# Crystals of three elements: bulk modulus, elastic constant C44 and formation energy

For 8 crystals of three elements we calculated bulk modulus, elastic constant C44 and formation energy with PET-OMat-S, using UPET, and collected the results in the table.

```
crystal,bulk modulus (GPa),C44 (GPa),formation energy (eV/atom)
Ni8PI (P-4),144,10,0.0926
Mn5Co4Pt (P4/mmm),198,108,-0.1117
Li4GaH4 (I4/m),34,46,-0.2391
Al5P2N3 (R-3m),162,106,-0.6029
Gd2AgGe2 (P4/mbm),69,58,-0.7051
Eu3BiP (P-6m2),27,9,-0.7603
LiGaS2 (R-3m),59,42,-0.8646
NaZrS2 (R3m),58,22,-1.5060
```

Crystals with a higher elastic constant C44 mostly have a higher bulk modulus as well. An exception appears with Li4GaH4 (elastic constant C44 46 GPa, bulk modulus 34 GPa) and Ni8PI (elastic constant C44 10 GPa, bulk modulus 144 GPa): the crystal with the higher elastic constant C44, Li4GaH4, has the lower bulk modulus. For the bulk modulus, the two ends of the table are Eu3BiP at 27 GPa and Mn5Co4Pt at 198 GPa.